The table below covers 12 films with (001) faces. For each one it gives the surface energy, mean nearest-neighbour distance and work function as I computed them with PBEsol in the unnamed plane-wave code.

| crystal | crystal structure | film | surface energy (J/m²) | mean nearest-neighbour distance (Å) | work function (eV) |
|---|---|---|---|---|---|
| YSc2N3(001) | Immm | 4.9 Å | 3.367 | 2.259 | 3.521 |
| OsSi(001) | P2_13 | 4.7 Å | 2.752 | 2.423 | 5.111 |
| TiW(001) | P2_1/m | 10.3 Å | 2.527 | 2.599 | 3.492 |
| Al4Ni3(001) | C2/m | 6.2 Å | 2.348 | 2.395 | 4.725 |
| FeGe(001) | P2_13 | 11.5 Å | 1.738 | 2.355 | 4.476 |
| ZrN(001) | rock salt | 4.6 Å | 1.643 | 2.206 | 2.660 |
| Ga4Ni3(001) | C2/m | 9.1 Å | 1.339 | 2.372 | 4.514 |
| AlAg8(001) | I4/mmm | 8.1 Å | 1.180 | 2.784 | 4.452 |
| Bi2SO2(001) | Pnnm | 5.7 Å | 0.882 | 2.276 | 4.888 |
| ThSb(001) | rock salt | 18.9 Å | 0.712 | 3.105 | 3.546 |
| Tl2HgSiTe4(001) | I-42m | 17.5 Å | 0.544 | 2.797 | 5.092 |
| In5Ag2(001) | C2/m | 7.1 Å | 0.544 | 2.922 | 4.211 |

In this set, the work function and the surface energy don't seem to be connected in any obvious way.